# Crystals of space group P3m1, calculated Debye temperature, shear modulus, effective electron mass and elastic constant C12

For 13 crystals of space group P3m1 we calculated the Debye temperature, shear modulus, effective electron mass and elastic constant C12 with PBEsol in the unnamed plane-wave code. The values are set out in the following table.

| crystal | elastic Debye temperature (K) | shear modulus (GPa) | electron mass (mₑ) | C12 (GPa) |
|---|---|---|---|---|
| Si7GeC8 | 1059.31 | 180.67 | 0.36 | 112 |
| GaAlN2 | 726.30 | 112.46 | 0.24 | 132 |
| Ga2BSbAs2 | 366.10 | 52.17 | 0.20 | 42 |
| Al5InP6 | 457.59 | 41.36 | 0.40 | 59 |
| MgGePN | 438.32 | 40.14 | 0.32 | 53 |
| Al4SbAs2P | 365.15 | 35.98 | 0.18 | 47 |
| GaAlSb2 | 263.53 | 29.17 | 0.04 | 35 |
| Mg2Zn2SeS3 | 312.70 | 23.12 | 0.18 | 51 |
| Zn2Cd2SeS3 | 254.77 | 22.58 | 0.12 | 51 |
| MgZn3Te2Se2 | 225.88 | 20.31 | 0.09 | 37 |
| MgHgS2 | 208.80 | 16.09 | 0.11 | 51 |
| Mg2CdHgTe4 | 157.09 | 12.30 | 0.07 | 33 |
| LiCuBrCl | 191.33 | 9.07 | 0.30 | 34 |

- Si7GeC8 shows the highest shear modulus in the table, at 180.67 GPa, whilst LiCuBrCl shows the lowest, at 9.07 GPa.
- There is a general tendency for the shear modulus to be higher where the Debye temperature is higher.
- Compare Al5InP6 with Ga2BSbAs2: Debye temperature 457.59 K against 366.10 K, shear modulus 41.36 GPa against 52.17 GPa. Here the higher Debye temperature comes with a lower shear modulus, contrary to the tendency.

The calculations do not indicate which of these crystals can be made. Some have so far been described only on paper.